# Point defects in crystals that contain gallium: defect formation energy and maximum gap near the Fermi level

Calculations with PBEsol in VASP 6.6.1 give the defect formation energy and maximum gap near the Fermi level for the 11 point defects in crystals that contain gallium in the table below.

| crystal | crystal structure | defect | defect formation energy (eV) | max. gap near the Fermi level (eV) |
|---|---|---|---|---|
| AlGa2P3 | P3m1 | Al-on-Ga antisite (site 3 of 4), cell of 48 atoms | -0.330 | 1.43 |
| GaAl3N4 | Pm-3m | N-on-Al antisite, cell of 32 atoms | 8.755 | 1.11 |
| MgAlGaO4 | R3m | O vacancy (next to 3 Ga), cell of 27 atoms | 3.509 | 2.21 |
| AlGaIn2O6 | P-6m2 | Cu interstitial, cell of 31 atoms | 3.851 | 0.97 |
| GaInN2 | R3m | N vacancy (next to 3 Ga and 1 In), cell of 27 atoms | 2.519 | 1.41 |
| AlGaPN | R3m | Al-on-P antisite, cell of 28 atoms | 1.607 | 0.43 |
| ScAl3Ga2N6 | Cm | Al vacancy (site 1 of 3), cell of 35 atoms | 9.523 | 2.29 |
| GaInS2 | Pmn2_1 | In-on-Ga antisite, cell of 32 atoms | 0.169 | 1.30 |
| AlGa5N6 | Cm | Al-on-Ga antisite (site 1 of 5), cell of 36 atoms | -1.743 | 2.14 |
| RbHf2GaO6 | P4/mmm | Ga-on-Hf antisite, cell of 30 atoms | 6.750 | 1.65 |
| ScGa2InO6 | P-3m1 | O vacancy (next to 1 Ga and 3 Sc), cell of 29 atoms | 5.366 | 0.78 |

The defect formation energy is highest for the Al vacancy in ScAl3Ga2N6, at 9.523 eV, and lowest for the Al-on-Ga antisite in AlGa5N6, at -1.743 eV. We find no clear connection between the defect formation energy and the maximum gap near the Fermi level of these crystals. We consider neutral defects only, with energies for atoms exchanged with the pure elements.